## Computed minimum direct gaps for a set of crystals that contain gallium

The table below gives the minimum direct gaps of 6 crystals that contain gallium, as calculated with r2SCAN0+SOC in the unnamed code. Before these calculations, the structures were relaxed with a different method, r2SCAN. Unlike the other columns, the mean atomic mass requires no calculation, being fixed by the formula.

| crystal | structure | minimum direct gap (eV) | mean atomic mass (u) |
|---|---|---|---|
| Ga7Sb2As4P | R3m | 1.01 | 75.9 |
| NaGa2CuTe4 | I-42m | 1.23 | 92.0 |
| GaAuS2 | I-42d | 1.82 | 82.7 |
| AgGaS2 | I-42d | 3.23 | 60.4 |
| NaGaS2 | I-42d | 4.82 | 39.2 |
| LiGaS2 | I-42d | 5.22 | 35.2 |

The largest minimum direct gap in the table belongs to LiGaS2 (5.22 eV). The smallest is that of Ga7Sb2As4P (1.01 eV). Taken as a whole, the table shows a lower mean atomic mass for crystals whose minimum direct gap is larger. Compare NaGa2CuTe4 and Ga7Sb2As4P: the minimum direct gap is larger for NaGa2CuTe4 (1.23 eV against 1.01 eV), whereas the mean atomic mass of NaGa2CuTe4 is higher (92.0 u against 75.9 u). This does not follow the tendency.